Calculated values of minimum direct gap and formation energy are reported here for 11 crystals of space group I-42d. They were obtained with VASP at the HSE06 level. The mean atomic mass is fixed by the chemical formula and is therefore not a result of the calculations.

| crystal | mean atomic mass (u) | minimum direct gap (eV) | formation energy (eV/atom) |
|---|---|---|---|
| GaAlSb2 | 85.06 | 1.5 | -0.264 |
| SnS2 | 60.94 | 3.1 | -0.363 |
| HgZnTe2 | 130.29 | 1.0 | -0.440 |
| ZnBeTe2 | 82.40 | 2.9 | -0.542 |
| SrSiAs2 | 66.39 | 1.7 | -0.708 |
| KGaTe2 | 91.01 | 2.2 | -0.787 |
| MgZnTe2 | 86.22 | 2.7 | -0.813 |
| ZnBeSe2 | 58.08 | 3.6 | -0.893 |
| ZnBeS2 | 34.63 | 4.2 | -1.044 |
| NaGaS2 | 39.21 | 3.8 | -1.066 |
| ZnBeO2 | 26.60 | 4.6 | -2.176 |

- The formation energy ranges from -2.176 eV/atom for ZnBeO2 to -0.264 eV/atom for GaAlSb2.
- In most cases, a crystal whose formation energy is higher has a minimum direct gap that is smaller.
- The trend does not hold for SnS2 and SrSiAs2. The formation energy is higher for SnS2 (-0.363 eV/atom) than for SrSiAs2 (-0.708 eV/atom), but the minimum direct gap of SnS2, 3.1 eV, is larger than the 1.7 eV of SrSiAs2.
- Averaged over the 4 crystals that contain beryllium, the formation energy is -1.164 eV/atom. For the other crystals the average is -0.634 eV/atom.
- In the series ZnBeO2 -2.176 eV/atom, ZnBeS2 -1.044 eV/atom, ZnBeSe2 -0.893 eV/atom, ZnBeTe2 -0.542 eV/atom, only one element is replaced by the next heavier member of its group, and the formation energy grows with every substitution.